Point defects in crystals that contain oxygen: change in volume per atom and gap between filled and empty levels

Listed below are 9 point defects in crystals that contain oxygen. Their change in volume per atom and gap between filled and empty levels were calculated in the unnamed plane-wave code with r2SCAN.

<table>
<tr><th>crystal</th><th>crystal structure</th><th>defect</th><th>change in volume (%)</th><th>gap between filled and empty levels (eV)</th></tr>
<tr><td>SiGeO4</td><td>P2_1/c</td><td>25% Sb</td><td>8.501</td><td>0.00</td></tr>
<tr><td>SrAl4O7</td><td>C2/c</td><td>S-doped, cell of 24 atoms</td><td>3.826</td><td>4.36</td></tr>
<tr><td>BeO</td><td>wurtzite</td><td>2.78% P</td><td>3.164</td><td>0.00</td></tr>
<tr><td>Na2NiO2</td><td>Immm</td><td>Au-doped, cell of 35 atoms</td><td>3.107</td><td>0.90</td></tr>
<tr><td>GeO2</td><td>Pbcn</td><td>Li-doped, cell of 24 atoms</td><td>2.025</td><td>0.00</td></tr>
<tr><td>Na2MoO4</td><td>spinel</td><td>Nb-doped, cell of 28 atoms</td><td>1.067</td><td>0.00</td></tr>
<tr><td>ZrO2</td><td>P2_1/c</td><td>Sb-doped, cell of 48 atoms</td><td>0.586</td><td>0.53</td></tr>
<tr><td>SrMoO4</td><td>I4_1/a</td><td>Ti-doped, cell of 24 atoms</td><td>0.503</td><td>0.66</td></tr>
<tr><td>In2O3</td><td>R-3c</td><td>3.57% Li</td><td>-0.279</td><td>0.00</td></tr>
</table>

Change in volume per atom is largest for SiGeO4 with 25% Sb (8.501 %) and smallest for In2O3 with 3.57% Li (-0.279 %). Gap between filled and empty levels and change in volume per atom show no clear relation in this table.